## Results for films that contain calcium: ionisation energy and band gap

The following 6 films that contain calcium were calculated with LAK in VASP, and the table gives their ionisation energy and band gap. The input structures were relaxed with PBE prior to this work.

\begin{tabular}{lrrrr}
\hline
crystal & crystal structure & film & ionisation energy (eV) & band gap (eV) \\
\hline
CaMgF4(010) & Cmmm & 10.7 Å & 8.5 & 6.128 \\
CaBr2(001) & – & 11 Å, Ca at the surface & 6.8 & 4.716 \\
Ca3Pb2Br10(001) & – & 11 Å, Pb at the surface & 6.5 & 3.441 \\
CaMgC4(010) & Cm & 7.4 Å & 6.3 & 3.341 \\
CaPbO2(100) & Pmma & 9.8 Å & 3.5 & 1.747 \\
CaGaGeH(11-20) & P3m1 & 8.3 Å & 4.3 & 0.821 \\
\hline
\end{tabular}

- A larger band gap mostly goes with a higher ionisation energy in this set.
- CaPbO2(100) and CaGaGeH(11-20) do not follow this tendency. CaPbO2(100) has the larger band gap (1.747 eV against 0.821 eV), but its ionisation energy (3.5 eV) is lower than that of CaGaGeH(11-20) (4.3 eV).
- CaMgF4(010) has the highest ionisation energy in this set (8.5 eV). The lowest value is that of CaPbO2(100) (3.5 eV).